The table lists the calculated density of states near the Fermi level and distance to the site's neighbours of 7 point defects in crystals that contain iridium, obtained at the r2SCAN level with the unnamed plane-wave code.

| crystal | crystal structure | defect | DOS within 0.4 eV of the Fermi level (states/eV per atom) | mean distance to neighbours (Å) |
|---|---|---|---|---|
| NbIr3 | Cu3Au type | 16.7% Co | 0.47 | 2.7313 |
| IrO2 | P4_2/mnm | Lu-doped, cell of 24 atoms | 0.50 | 2.1179 |
| Ir3Si | I4/mcm | 12.5% Ge | 0.54 | 2.5567 |
| AlInIr6 | P4/mmm | Au-doped, cell of 32 atoms | 0.91 | 2.8289 |
| IrRu | Cm | Au-doped, cell of 30 atoms | 0.94 | 2.7564 |
| Ir | fcc | 3.7% Ag | 0.95 | 2.7595 |
| Cr3Ir | Pm-3n | 25% Co | 1.25 | 2.4802 |

Across these crystals, the distance to the site's neighbours and the density of states near the Fermi level appeared to vary independently.